Calculated band gap and effective electron mass for crystals of 5 elements

The band gap and effective electron mass tabulated here were calculated for 12 crystals of 5 elements. The calculations used LDA and were run in SIESTA 5.4.2. The geometries used here are not relaxed with the same method as the properties. They come from an earlier relaxation with PBE. The mean atomic mass is not a calculated result but follows directly from the chemical formula.

| crystal | structure | band gap (eV) | mean atomic mass (u) | electron mass (mₑ) |
|---|---|---|---|---|
| Al4GaInAs4P2 | Pmm2 | 1.3 | 54.5 | 0.10 |
| MgZnCdHgSe4 | Aem2 | 0.6 | 89.8 | 0.06 |
| ZrHfSiGeO8 | I-4 | 3.9 | 41.5 | 1.54 |
| Mg3ZnCd2Hg2Se8 | Cm | 0.7 | 87.3 | 0.08 |
| Ba2ZrHfSO5 | Imma | 2.3 | 65.6 | 0.50 |
| HfZnCdGeO6 | R3 | 2.3 | 52.5 | 0.28 |
| SrCaZr2Nb4O16 | C2 | 3.0 | 39.1 | 1.14 |
| Cr2PbAs2H2O10 | C2/m | 0.4 | 36.6 | 0.87 |
| Ge6Sn3Te3SeS5 | P31m | 0.5 | 78.6 | 0.34 |
| KBe2BH2O3 | R32 | 4.5 | 13.1 | 0.70 |
| SrCaTiSnO6 | I-4 | 2.7 | 39.0 | 0.64 |
| Al2GaInAs2P2 | P3m1 | 0.7 | 56.3 | 0.10 |

At 1.54 mₑ, the effective electron mass of ZrHfSiGeO8 exceeds that of every other entry, and at 0.06 mₑ, the effective electron mass of MgZnCdHgSe4 is below all the rest. The effective electron mass and the mean atomic mass broadly move in opposite directions: entries whose effective electron mass is larger mostly have a mean atomic mass that is lower. One departure from the trend involves ZrHfSiGeO8 and KBe2BH2O3. The effective electron mass is 1.54 mₑ for ZrHfSiGeO8 and 0.70 mₑ for KBe2BH2O3, whereas the mean atomic mass is 41.5 u and 13.1 u respectively, so the mean atomic mass of ZrHfSiGeO8 is higher despite its larger effective electron mass. Splitting the table, the 3 entries that contain zirconium average 1.06 mₑ in effective electron mass, compared with 0.35 mₑ for the others.

With LDA, calculated band gaps tend to come out smaller than those measured.